Computed values of elastic constant C33 and shear modulus for crystals of three elements

For 19 crystals of three elements, the elastic constant C33 and shear modulus given below were calculated with MACE-MPA-0, using MACE 0.3.16.

| crystal | structure | C33 (GPa) | shear modulus (GPa) |
|---|---|---|---|
| MgZnTe2 | R3m | 74.51 | 15.9 |
| InPbSe2 | P4/mmm | 90.36 | 18.2 |
| Ta4PBr | P4mm | 52.01 | 33.6 |
| Al5As4P | R3m | 153.79 | 36.6 |
| TiRuSi4 | R-3m | 230.83 | 39.3 |
| Al8SbP7 | R3m | 162.40 | 39.8 |
| GaAlP2 | P3m1 | 186.13 | 43.7 |
| MgGa2N2 | R-3m | 245.84 | 45.2 |
| Mn3Ga2Co3 | R-3m | 247.68 | 48.7 |
| Sr3Ga2O6 | I4/mmm | 206.11 | 52.7 |
| TiPdPt2 | P4mm | 286.77 | 59.4 |
| ZrTaGe2 | P4/mmm | 328.82 | 61.9 |
| MnCoSn2 | P6/mmm | 235.72 | 65.8 |
| FePdB2 | I-4m2 | 341.28 | 66.6 |
| Ti3V2Ge3 | P6_3/mcm | 319.28 | 72.5 |
| Hf2Al3Ir | R-3m | 268.67 | 81.3 |
| NbAlC2 | P4/mmm | 374.45 | 95.5 |
| ZnNi3Ru2 | P4/mmm | 281.47 | 98.7 |
| Ta5W5N12 | P321 | 359.07 | 99.8 |

The elastic constant C33 ranges from 52.01 GPa for Ta4PBr to 374.45 GPa for NbAlC2. Where the shear modulus is higher, the elastic constant C33 is mostly higher too.

Hf2Al3Ir and ZrTaGe2 are one exception. Hf2Al3Ir has the higher shear modulus of the two, 81.3 GPa compared with 61.9 GPa, while its elastic constant C33, 268.67 GPa, is lower than that of ZrTaGe2, 328.82 GPa. Another exception concerns ZnNi3Ru2 and FePdB2. The shear modulus of ZnNi3Ru2, 98.7 GPa, is higher than that of FePdB2, 66.6 GPa, yet the elastic constant C33 of ZnNi3Ru2, 281.47 GPa, is lower than that of FePdB2, 341.28 GPa. For the 4 crystals that contain phosphorus, the elastic constant C33 averages 138.58 GPa. The remaining crystals average 259.39 GPa.